## How crystals that contain silicon differ in Young's modulus and bulk modulus

The table below lists the Young's modulus and bulk modulus of 19 crystals that contain silicon, all calculated with PBEsol in the unnamed code.

\begin{tabular}{lrrr}
\hline
crystal & structure & Young's modulus (GPa) & bulk modulus (GPa) \\
\hline
Si5PbN8 & R-3m & 452.1 & 251.53 \\
FeCoRuSi & F-43m & 266.7 & 246.87 \\
Nb2NiSi2 & Immm & 333.2 & 215.56 \\
NbMoSi4 & P4/mmm & 379.8 & 200.39 \\
Ti3Mo3Si4 & Amm2 & 295.1 & 197.85 \\
WMoSiGe3 & Amm2 & 376.3 & 195.43 \\
CoNi2IrSi8 & R-3m & 172.6 & 174.37 \\
Si3GeSnC3 & R3m & 150.9 & 139.35 \\
ZrHfTi2Si8 & Amm2 & 258.2 & 139.12 \\
Zr3HfSi8 & Cm & 245.7 & 136.29 \\
ZrTiSi2Ge2 & F222 & 241.1 & 134.16 \\
Si4SnC & P1 & 157.3 & 100.61 \\
Si5Ge3 & P-43m & 141.8 & 84.25 \\
SiGe & Cm & 135.1 & 81.20 \\
Si9GeSn2 & P31m & 117.1 & 78.38 \\
Si3Ge2Sn & Cm & 118.0 & 73.75 \\
SiGe2Sn & Pmm2 & 99.7 & 63.43 \\
GaCuSiSe4 & I-4 & 65.1 & 44.13 \\
ZrTiSi2O8 & P1 & 31.7 & 11.48 \\
\hline
\end{tabular}

- Looking at Young's modulus alone, Si5PbN8 leads with 452.1 GPa, and ZrTiSi2O8 trails with 31.7 GPa.
- Where the Young's modulus is higher, the bulk modulus is mostly higher too.
- WMoSiGe3 and FeCoRuSi go against this tendency. WMoSiGe3 has the higher Young's modulus (376.3 GPa against 266.7 GPa), yet its bulk modulus is lower than that of FeCoRuSi: 195.43 GPa compared with 246.87 GPa.
- The 3 crystals that contain molybdenum have a mean Young's modulus of 350.4 GPa, the others one of 186.6 GPa.